# Computed effective hole mass, effective electron mass and volume per atom for crystals that contain cadmium

The table below lists the effective hole mass, effective electron mass and volume per atom of 9 crystals that contain cadmium, calculated with PBEsol in VASP.

```
crystal            hole mass (mₑ)  electron mass (mₑ)  volume per atom (Å³)
CrCdO4 (I4_1/amd)             2.8                9.00                12.940
Mg3CdH6F2 (Amm2)              0.9                0.50                10.850
Rb2CdICl3 (Immm)              0.6                0.48                35.439
CdAgPO4 (Cmcm)                1.5                0.35                12.364
CdHBrO (P6_3mc)               1.1                0.24                16.063
ZnCdGeO4 (Imma)               1.1                0.19                11.687
CaCdSn2P4 (I-4)               0.3                0.11                26.800
Cd5SeS4 (R3m)                 0.3                0.10                25.468
ZnCd5TeSe5 (Cm)               0.1                0.05                28.080
```

The effective electron mass ranges from 0.05 mₑ for ZnCd5TeSe5 to 9.00 mₑ for CrCdO4. In general, a larger effective hole mass goes with a larger effective electron mass, although the trend is not strict.

One counterexample is ZnCdGeO4, whose effective hole mass of 1.1 mₑ is larger than that of Rb2CdICl3 (0.6 mₑ). Its effective electron mass of 0.19 mₑ is nevertheless smaller than the 0.48 mₑ found for Rb2CdICl3. CdAgPO4 and Mg3CdH6F2 form a further exception: the larger effective hole mass belongs to CdAgPO4 (1.5 mₑ compared with 0.9 mₑ), yet its effective electron mass is smaller (0.35 mₑ compared with 0.50 mₑ).